Here, 15 crystals of space group P4/mmm are listed with their density, elastic constant C11 and elastic constant C13. Each value was computed with SevenNet-0 in SevenNet.

```json
[
  {"crystal": "TaW2Mo", "density (g/cm³)": 16.23, "C11 (GPa)": 357.26, "C13 (GPa)": 249.40},
  {"crystal": "NbAlCo2", "density (g/cm³)": 7.53, "C11 (GPa)": 270.46, "C13 (GPa)": 196.05},
  {"crystal": "NbCo2Ru", "density (g/cm³)": 9.94, "C11 (GPa)": 297.78, "C13 (GPa)": 194.07},
  {"crystal": "Ga2Pt8Te", "density (g/cm³)": 16.48, "C11 (GPa)": 207.85, "C13 (GPa)": 139.56},
  {"crystal": "YGaN2", "density (g/cm³)": 6.12, "C11 (GPa)": 313.78, "C13 (GPa)": 136.04},
  {"crystal": "GaFe6Sn", "density (g/cm³)": 8.34, "C11 (GPa)": 207.54, "C13 (GPa)": 128.96},
  {"crystal": "MgZnCd2O4", "density (g/cm³)": 6.52, "C11 (GPa)": 203.60, "C13 (GPa)": 125.71},
  {"crystal": "TiNbPb2O6", "density (g/cm³)": 8.15, "C11 (GPa)": 256.44, "C13 (GPa)": 109.33},
  {"crystal": "Ba3Zr2TaO9", "density (g/cm³)": 6.78, "C11 (GPa)": 289.28, "C13 (GPa)": 87.27},
  {"crystal": "Mn2ZnAu", "density (g/cm³)": 9.78, "C11 (GPa)": 83.59, "C13 (GPa)": 87.13},
  {"crystal": "Ca2TaSnO6", "density (g/cm³)": 5.86, "C11 (GPa)": 211.03, "C13 (GPa)": 61.91},
  {"crystal": "Cs2LuTa2O8", "density (g/cm³)": 6.71, "C11 (GPa)": 176.00, "C13 (GPa)": 27.85},
  {"crystal": "NdY2ClO4", "density (g/cm³)": 4.87, "C11 (GPa)": 149.25, "C13 (GPa)": 21.21},
  {"crystal": "LiBi", "density (g/cm³)": 7.50, "C11 (GPa)": 62.86, "C13 (GPa)": 20.49},
  {"crystal": "SrEuSe2", "density (g/cm³)": 5.43, "C11 (GPa)": 71.42, "C13 (GPa)": 17.98}
]
```

When the density is higher, the elastic constant C13 is usually higher too. One exception can be seen when Mn2ZnAu is compared with YGaN2. Mn2ZnAu has the higher density, 9.78 g/cm³ against 6.12 g/cm³. But its elastic constant C13 is lower, 87.13 GPa against 136.04 GPa. The mean density differs between two groups. It is 6.48 g/cm³ for the 6 crystals that contain oxygen. It is 9.71 g/cm³ for the others. The highest density in the table belongs to Ga2Pt8Te (16.48 g/cm³). The lowest density belongs to NdY2ClO4 (4.87 g/cm³). TaW2Mo has a density of 16.23 g/cm³, and Ga2Pt8Te has 16.48 g/cm³. These are nearly the same. Their values of elastic constant C13, 249.40 GPa and 139.56 GPa, are clearly different.